The rows hold 11 crystals of space group P-3m1. Their mean nearest-neighbour distance, formation energy and density are calculated values, obtained with PBEsol in VASP. The mean atomic masses need no calculation. The formulas fix them.

| crystal | mean nearest-neighbour distance (Å) | formation energy (eV/atom) | density (g/cm³) | mean atomic mass (u) |
|---|---|---|---|---|
| Al7InP8 | 2.51 | -0.32 | 3.46 | 34 |
| Li2InRhO4 | 1.86 | -1.42 | 4.91 | 37 |
| AlGaIn2O6 | 1.96 | -2.10 | 6.23 | 42 |
| Sr3Hf2NbO9 | 2.19 | -3.28 | 7.04 | 57 |
| AlIn2Ni3 | 2.57 | -0.27 | 8.60 | 72 |
| Cu2Ag | 2.55 | 0.11 | 9.77 | 78 |
| ZrHf2C3 | 2.31 | -1.00 | 10.82 | 81 |
| MnCo9Pt2 | 2.49 | 0.02 | 11.88 | 81 |
| NiAg2PdSn4 | 2.66 | -0.22 | 8.82 | 107 |
| CrW2 | 2.56 | 0.46 | 15.83 | 140 |
| Cd2Au3 | 2.76 | -0.09 | 13.46 | 163 |

At the top for formation energy stands CrW2, with 0.46 eV/atom. At the bottom stands Sr3Hf2NbO9, with -3.28 eV/atom. Where the formation energy is higher, the density is mostly higher too. One exception is Al7InP8. Its formation energy is higher than that of Sr3Hf2NbO9, -0.32 eV/atom against -3.28 eV/atom. Yet its density is lower, 3.46 g/cm³ against 7.04 g/cm³. Of the crystals, 3 contain oxygen. Their mean formation energy is -2.27 eV/atom, against -0.16 eV/atom for the others.